# Density, Debye temperature and elastic constant C12 of crystals that contain lanthanum

We ran LDA calculations in CP2K for 13 crystals that contain lanthanum and report their density, Debye temperature and elastic constant C12 in the following table.

| crystal | structure | density (g/cm³) | elastic Debye temperature (K) | C12 (GPa) |
|---|---|---|---|---|
| LaZnHg2 | Heusler | 11.105 | 79.7 | 67.91 |
| LaTlHg2 | Heusler | 12.345 | 122.8 | 63.26 |
| LaCdHg2 | Heusler | 11.415 | 157.6 | 65.34 |
| CsLaTe2 | R-3m | 5.375 | 170.9 | 15.99 |
| La3Pb | Cu3Au type | 8.395 | 179.0 | 37.60 |
| La3Mg | Cu3Au type | 5.739 | 192.2 | 25.44 |
| LaSb | rock salt | 6.564 | 235.6 | 14.77 |
| LaYS3 | P3m1 | 4.575 | 247.4 | 75.76 |
| LaS | rock salt | 5.857 | 305.4 | 27.37 |
| LaP | rock salt | 5.350 | 337.7 | 27.83 |
| LaAl2 | cubic Laves | 4.987 | 373.1 | 34.20 |
| LaAlO3 | cubic perovskite | 6.763 | 713.0 | 137.71 |
| LaB6 | Pm-3m | 4.901 | 815.3 | 27.79 |

In most cases, the crystal with the higher Debye temperature has the lower density. An example that does not fit is LaAlO3, whose Debye temperature (713.0 K) is higher than that of CsLaTe2 (170.9 K), although its density (6.763 g/cm³) is higher than that of CsLaTe2 (5.375 g/cm³).

With LDA, volumes usually end up slightly below measured values, and densities correspondingly slightly too high.